For 14 crystals that contain carbon I calculated the formation energy, density and volume per atom with PET-MAD-S 1.6, using UPET. The results are in the table below. I took the mean atomic mass straight from the formula, not from the calculations.

```json
[
  {"crystal": "Si6SnC9", "structure": "P3m1", "formation energy (eV/atom)": 0.47, "density (g/cm³)": 3.86, "volume per atom (Å³)": 10.64, "mean atomic mass (u)": 25},
  {"crystal": "HfTaCN", "structure": "P4/mmm", "formation energy (eV/atom)": -1.26, "density (g/cm³)": 14.06, "volume per atom (Å³)": 11.38, "mean atomic mass (u)": 96},
  {"crystal": "Zr2NbCN2", "structure": "Imm2", "formation energy (eV/atom)": -1.48, "density (g/cm³)": 7.29, "volume per atom (Å³)": 11.98, "mean atomic mass (u)": 53},
  {"crystal": "NbSiC2", "structure": "R3m", "formation energy (eV/atom)": -0.02, "density (g/cm³)": 4.94, "volume per atom (Å³)": 12.19, "mean atomic mass (u)": 36},
  {"crystal": "TaSiC2", "structure": "R3m", "formation energy (eV/atom)": -0.06, "density (g/cm³)": 7.92, "volume per atom (Å³)": 12.22, "mean atomic mass (u)": 58},
  {"crystal": "Zr5HfCN5", "structure": "Cm", "formation energy (eV/atom)": -1.86, "density (g/cm³)": 8.11, "volume per atom (Å³)": 12.23, "mean atomic mass (u)": 60},
  {"crystal": "Zr2CN", "structure": "Imma", "formation energy (eV/atom)": -1.58, "density (g/cm³)": 6.87, "volume per atom (Å³)": 12.60, "mean atomic mass (u)": 52},
  {"crystal": "Si2C", "structure": "I4_1/amd", "formation energy (eV/atom)": 0.12, "density (g/cm³)": 2.97, "volume per atom (Å³)": 12.71, "mean atomic mass (u)": 23},
  {"crystal": "Nb2C", "structure": "P-31m", "formation energy (eV/atom)": -0.60, "density (g/cm³)": 7.76, "volume per atom (Å³)": 14.12, "mean atomic mass (u)": 66},
  {"crystal": "SnC", "structure": "P6_3mc", "formation energy (eV/atom)": 0.73, "density (g/cm³)": 6.75, "volume per atom (Å³)": 16.08, "mean atomic mass (u)": 65},
  {"crystal": "Hf2GeSnC2", "structure": "Imm2", "formation energy (eV/atom)": -0.02, "density (g/cm³)": 8.29, "volume per atom (Å³)": 19.11, "mean atomic mass (u)": 95},
  {"crystal": "Ga2InTl3C3", "structure": "P-62m", "formation energy (eV/atom)": 0.69, "density (g/cm³)": 8.47, "volume per atom (Å³)": 19.69, "mean atomic mass (u)": 100},
  {"crystal": "Ca3Hf3Pb2C2", "structure": "P-4m2", "formation energy (eV/atom)": -0.36, "density (g/cm³)": 8.63, "volume per atom (Å³)": 21.06, "mean atomic mass (u)": 109},
  {"crystal": "Ca4CI4", "structure": "I4/mmm", "formation energy (eV/atom)": -1.21, "density (g/cm³)": 4.25, "volume per atom (Å³)": 29.49, "mean atomic mass (u)": 76}
]
```

Of all entries, HfTaCN has the highest density, at 14.06 g/cm³, and Si2C has the lowest, at 2.97 g/cm³. Where the mean atomic mass is higher, the density is usually higher too. Ca4CI4 does not fit the trend. Compared with Zr2NbCN2, its mean atomic mass is higher (76 u against 53 u), while its density is lower (4.25 g/cm³ against 7.29 g/cm³). Ca4CI4 is less dense than Zr2NbCN2 even though its atoms are heavier. The reason is that they take up more room, with a volume per atom of 29.49 Å³ against 11.98 Å³. Density is mean atomic mass over volume per atom, so the larger volume outweighs the extra mass. A further case is Nb2C compared with Zr5HfCN5. Its mean atomic mass is higher (66 u versus 60 u), and still the density comes out lower for Nb2C, at 7.76 g/cm³ against 8.11 g/cm³ for Zr5HfCN5. Nb2C has the heavier atoms and still the lower density. Density is the mean atomic mass over the volume per atom, and each atom of Nb2C takes up more room, 14.12 Å³ compared with 12.23 Å³ for Zr5HfCN5. For the crystals that contain hafnium, 4 in all, the density averages 9.77 g/cm³. For the remaining ones it averages 6.11 g/cm³. The mean atomic mass hardly separates HfTaCN (96 u) from Hf2GeSnC2 (95 u). The density does: 14.06 g/cm³ against 8.29 g/cm³.